**Computed densities of states near the Fermi level of selected crystals that contain titanium**

For 10 crystals that contain titanium, densities of states near the Fermi level were computed at the TPSS level using Quantum ESPRESSO and are summarized in the table. The calculations used structures relaxed at the PBEsol level. Unlike the other columns, the mean atomic mass follows from the chemical formula rather than from calculation.

| crystal | structure | mean atomic mass (u) | DOS within 0.2 eV of the Fermi level (states/eV per atom) |
|---|---|---|---|
| TiSi | P6_3/mmc | 38 | 0.26 |
| ScTi3C4 | Cmmm | 30 | 0.27 |
| TiSi | rock salt | 38 | 0.28 |
| TiN | rock salt | 31 | 0.40 |
| Ti4Al2CN | P-3m1 | 34 | 0.44 |
| HfTi3Si4 | Pmmm | 54 | 0.54 |
| TiMoC | P3m1 | 52 | 0.56 |
| Ti3NbSi4 | Pmmm | 44 | 0.57 |
| Ti4CdP4S | I4/mmm | 46 | 0.70 |
| TiNb | P3m1 | 70 | 1.36 |

A higher mean atomic mass is mostly accompanied by a higher density of states near the Fermi level. For TiSi (P6_3/mmc) and TiN the trend does not hold: TiSi (P6_3/mmc) has the higher mean atomic mass (38 u, 31 u for TiN), and its density of states near the Fermi level of 0.26 states/eV per atom is lower than the 0.40 states/eV per atom of TiN. The density of states near the Fermi level of TiNb, 1.36 states/eV per atom, is the maximum of the set. The minimum, 0.26 states/eV per atom, belongs to TiSi (P6_3/mmc).